The table below lists 11 point defects in crystals that contain copper with their outward shift of the neighbours and density of states near the Fermi level, all calculated with r2SCAN in the unnamed plane-wave code.

| crystal | crystal structure | defect | mean outward shift of neighbours (Å) | DOS within 0.4 eV of the Fermi level (states/eV per atom) |
|---|---|---|---|---|
| La2CuIr4Si3 | P-4m2 | Ir vacancy (site 2 of 3), cell of 29 atoms | -0.06 | 0.5 |
| ZnCuAgPt | Pmm2 | Zn vacancy, cell of 31 atoms | -0.03 | 0.3 |
| In3Cu8Sn | R3m | Cu vacancy (site 4 of 4), cell of 35 atoms | -0.02 | 0.2 |
| CuRh2Se4 | spinel | Cu vacancy, cell of 27 atoms | -0.02 | 0.5 |
| Ni2Cu7 | P-31m | Ni vacancy, cell of 26 atoms | -0.01 | 0.5 |
| NbCuPd6 | P4/mmm | Nb vacancy, cell of 31 atoms | 0.00 | 0.9 |
| Al3CuRu2 | P4/mmm | Al-on-Cu antisite, cell of 24 atoms | 0.02 | 0.3 |
| LaCu7O12 | Im-3 | O vacancy, cell of 39 atoms | 0.04 | 0.4 |
| Cu3Au4PdSn4 | C2/m | Sn-on-Cu antisite (site 1 of 3), cell of 36 atoms | 0.11 | 0.3 |
| SrCaCu2P2 | P-3m1 | Ca-on-Cu antisite, cell of 24 atoms | 0.12 | 0.3 |
| CuBi | NiAs type | Bi-on-Cu antisite, cell of 32 atoms | 0.23 | 0.4 |

There is no clear trend between the outward shift of the neighbours and the density of states near the Fermi level here.